Here we have 9 sheets that contain selenium, and for each one the table lists the energy above the bulk and layer spacing, all calculated with r2SCAN+D3(BJ) in the unnamed plane-wave code.

```
crystal	form	energy above the bulk (J/m²)	layer spacing (Å)
SbSe2	4 layers	0.42	5.0449
Sn2SeS3	2 layers	0.31	6.0530
TaMo4Se10	2 layers	0.51	6.3803
Zr2Te3Se	3 layers	0.38	6.6922
AgBiP2Se6	2 layers	0.31	6.7359
Ga3InSe4	3 layers	0.27	8.1445
Ga2TeSe	2 layers	0.27	8.2793
In2SeS	3 layers	0.26	8.3334
In2TeSe	2 layers	0.26	8.6692
```

Nothing in the table has a layer spacing above that of In2TeSe, 8.6692 Å, or below that of SbSe2, 5.0449 Å. As a rough rule in this table, a higher energy above the bulk goes along with a smaller layer spacing, with some exceptions.

One exception is Zr2Te3Se against Sn2SeS3: Zr2Te3Se has the higher energy above the bulk (0.38 J/m² against 0.31 J/m²), yet its layer spacing is larger, 6.6922 Å against 6.0530 Å. On average, the 3 crystals that contain indium come to a layer spacing of 8.3824 Å, while the remaining crystals average 6.5309 Å.